### The volume per atom and minimum optical phonon frequency of selected crystals that contain niobium, as calculated

The table below collects the volume per atom and minimum optical phonon frequency for 7 crystals that contain niobium. Every value comes from a MACE-MPA-0 calculation carried out in MACE.

```
crystal	volume per atom (Å³)	min. optical phonon at Γ (cm⁻¹)
Nb6InSi (Pm-3)	17.87	77
TiTaNb2Ru4 (Amm2)	15.77	85
YTaNbAlO8 (P2)	11.92	68
NbRuN2 (I4_1/amd)	10.18	-121
Li2TaNbO6 (Cm)	12.84	33
TiNb2N3 (Immm)	10.48	40
NbGe2 (I4/mmm)	16.70	157
```

As a rule, though not without exceptions, the crystals whose volume per atom is larger are also those whose minimum optical phonon frequency is higher. An example that runs the other way is Nb6InSi, whose volume per atom of 17.87 Å³ is larger than the 15.77 Å³ of TiTaNb2Ru4, while its minimum optical phonon frequency, 77 cm⁻¹, is lower than the 85 cm⁻¹ found for TiTaNb2Ru4. The volume per atom ranges from 10.18 Å³ for NbRuN2 up to 17.87 Å³ for Nb6InSi. In the phonon tables, a negative frequency stands for an imaginary one, and its presence means that the structure is not stable in the form given.